### Maximum lasting d-shell moment and maximum instantaneous d-shell moment in crystals of space group P4/nmm

For 13 crystals of space group P4/nmm, the table gives the maximum lasting d-shell moment and maximum instantaneous d-shell moment as calculated with PBEsol+DMFT in w2dynamics 1.1.5 on the bands of Quantum ESPRESSO 7.5. The structures come from an earlier relaxation with r2SCAN. DMFT describes the paramagnet at 600 K. The formula gives the mean atomic mass directly, independent of the calculations.

| crystal | max. lasting moment of a d shell (μB) | mean atomic mass (u) | max. instantaneous moment of a d shell (μB) |
|---|---|---|---|
| TaPd | 0.00 | 144 | 0.820 |
| InMo | 0.08 | 105 | 1.764 |
| TiCuW | 0.08 | 98 | 1.619 |
| TaVSi | 0.51 | 87 | 1.991 |
| CrWAsO | 3.49 | 82 | 3.626 |
| Cr4GaTl | 1.37 | 80 | 2.567 |
| Cr4GaIn | 0.95 | 65 | 2.359 |
| CaFeSbF | 3.18 | 59 | 3.311 |
| CaNiGe | 0.09 | 57 | 0.975 |
| AlGaFe2Co4 | 2.59 | 56 | 2.796 |
| ZnCuO2 | 0.92 | 40 | 0.961 |
| TiVC | 0.41 | 37 | 1.907 |
| CaFePF | 0.27 | 36 | 1.710 |

On the whole, the crystals with the larger maximum instantaneous d-shell moment also have the larger maximum lasting d-shell moment. Compare InMo and ZnCuO2. The maximum instantaneous d-shell moment of InMo is larger, 1.764 μB against 0.961 μB, but its maximum lasting d-shell moment is smaller: 0.08 μB against 0.92 μB. The 3 crystals that contain chromium have a mean maximum instantaneous d-shell moment of 2.851 μB, while the others average 1.785 μB.